## Density, formation energy and mean nearest-neighbour distance of crystals that contain aluminium

PBE+D3(BJ) calculations with VASP were performed for 13 crystals that contain aluminium, and the resulting density, formation energy and mean nearest-neighbour distance are given in the table.

```
crystal	density (g/cm³)	formation energy (eV/atom)	mean nearest-neighbour distance (Å)
Li2AlGaI8 (I-42m)	4.6	-0.85	2.6747
AlInCdS4 (R3m)	4.0	-0.78	2.3754
Al8Se5S3 (Pm)	3.1	-0.75	2.3744
AlPd3Bi2Cl2 (I-4m2)	8.0	-0.48	2.6991
AlGaPN (P3m1)	3.9	-0.46	2.0462
AlB7P4N4 (Pmm2)	2.4	-0.40	1.5958
AlGa2As3 (P3m1)	4.7	-0.34	2.4557
Al2B4P3N3 (Cm)	2.5	-0.34	1.6405
AlInAsP (P3m1)	4.3	-0.29	2.4705
Al2GePbI2 (P3m1)	5.8	-0.21	2.8260
NaAlBrN (R3m)	2.6	-0.14	2.1089
AlAsTe2Se2 (P-6m2)	6.1	-0.13	2.7335
AlB2Sb3 (P-6m2)	5.2	0.56	2.2402
```

The formation energies range from -0.85 eV/atom for Li2AlGaI8 to 0.56 eV/atom for AlB2Sb3. Within this table, the formation energy shows no systematic dependence on the density. The 3 crystals that contain boron show a mean formation energy of -0.06 eV/atom, compared with -0.44 eV/atom for the remaining ones.